This memo covers 6 films with (311) faces. For each, mean nearest-neighbour distance, density of states near the Fermi level and work function were calculated with PBEsol, using GPAW 26.7.0.

| crystal | crystal structure | film | mean nearest-neighbour distance (Å) | DOS within 0.2 eV of the Fermi level (states/eV per atom) | work function (eV) |
|---|---|---|---|---|---|
| Mo(311) | bcc | 4.7 Å | 2.434 | 1.240 | 4.0 |
| Cu(311) | fcc | 9.7 Å | 2.475 | 0.327 | 4.6 |
| Nb(311) | bcc | 4.5 Å | 2.616 | 1.321 | 3.8 |
| Rh(311) | fcc | 12.5 Å | 2.623 | 1.504 | 4.9 |
| Pt(311) | fcc | 7.1 Å | 2.665 | 1.722 | 5.7 |
| Ta(311) | bcc | 5.4 Å | 2.668 | 1.452 | 3.9 |

The mean nearest-neighbour distance ranges from 2.434 Å for Mo(311) to 2.668 Å for Ta(311). Sorting by mean nearest-neighbour distance roughly sorts by density of states near the Fermi level too. A larger mean nearest-neighbour distance mostly means a higher density of states near the Fermi level. Cu(311) and Mo(311) go against this. Cu(311) has the larger mean nearest-neighbour distance (2.475 Å against 2.434 Å), yet its density of states near the Fermi level is lower: 0.327 states/eV per atom against 1.240 states/eV per atom.